# Calculated net spin moment per atom and density of states near the Fermi level for crystals that contain tantalum

The table below lists the net spin moment per atom and density of states near the Fermi level of 11 crystals that contain tantalum, which I calculated with PBE in FLEUR. Before these runs, the structures had already been relaxed with PBEsol.

```
crystal     structure  net moment per atom (μB)  DOS within 0.2 eV of the Fermi level (states/eV per atom)
Ta2CrN3         P-62m                      0.25                                                      0.277
Ba2TaRuO6      P4/mmm                      0.10                                                      0.301
Ta4CrC5          R-3m                      0.17                                                      0.338
Ba2TaRuO6       Fm-3m                      0.10                                                      0.346
Ta2Nb2CrN5       C2/m                      0.25                                                      0.400
TaVTe4           P2/m                      0.23                                                      0.553
TaMnC           I-4m2                      0.66                                                      0.587
TaMn3Zn4         Cmmm                      0.98                                                      0.631
TiTa2VGe4        P2/m                      0.10                                                      0.694
TaVCo2         P4/mmm                      0.20                                                      0.952
TaVFe2         P4/mmm                      0.08                                                      0.977
```

There was no clear trend between the density of states near the Fermi level and the net spin moment per atom in this set. The net spin moment per atom ranged from 0.08 μB for TaVFe2 up to 0.98 μB for TaMn3Zn4.